Worked example with films that contain selenium and their ionisation energy and minimum direct gap

We calculated the ionisation energy and minimum direct gap for 8 films that contain selenium and collected the results in the table below. The method was PBEsol, and the program was the unnamed code.

<table>
<tr><th>crystal</th><th>crystal structure</th><th>film</th><th>ionisation energy (eV)</th><th>minimum direct gap (eV)</th></tr>
<tr><td>Ge4Sn2Te3Se3(010)</td><td>Cm</td><td>12.5 Å</td><td>4.584</td><td>0.6</td></tr>
<tr><td>SnPb4Se5(110)</td><td>I4/mmm</td><td>12.1 Å</td><td>4.238</td><td>0.6</td></tr>
<tr><td>Sc2GeTe3Se(010)</td><td>Imm2</td><td>8.7 Å</td><td>4.495</td><td>0.7</td></tr>
<tr><td>MgSn2Pb2Se5(100)</td><td>Imm2</td><td>8.3 Å</td><td>4.452</td><td>0.8</td></tr>
<tr><td>GeSe2(110)</td><td>Pa-3</td><td>4.8 Å</td><td>5.001</td><td>0.8</td></tr>
<tr><td>Be3CdSeS3(11-20)</td><td>R3m</td><td>5.4 Å</td><td>5.860</td><td>1.7</td></tr>
<tr><td>Zn2Cd3Se2S3(11-20)</td><td>R3m</td><td>4.0 Å</td><td>5.920</td><td>2.2</td></tr>
<tr><td>Zn2BeSe2S(11-20)</td><td>P3m1</td><td>7.6 Å</td><td>5.877</td><td>2.5</td></tr>
</table>

The highest ionisation energy in the table belonged to Zn2Cd3Se2S3(11-20), with 5.920 eV, and the lowest to SnPb4Se5(110), with 4.238 eV. As a rule, a higher ionisation energy went along with a larger minimum direct gap in this table. The rule was a tendency, and it had exceptions. The trend breaks for Ge4Sn2Te3Se3(010) and MgSn2Pb2Se5(100). Although the ionisation energy of Ge4Sn2Te3Se3(010) is higher (4.584 eV, compared with 4.452 eV for MgSn2Pb2Se5(100)), the minimum direct gap of Ge4Sn2Te3Se3(010) is smaller (0.6 eV, compared with 0.8 eV). The mean ionisation energy was 5.886 eV for the 3 crystals that contain sulfur and 4.554 eV for all the others.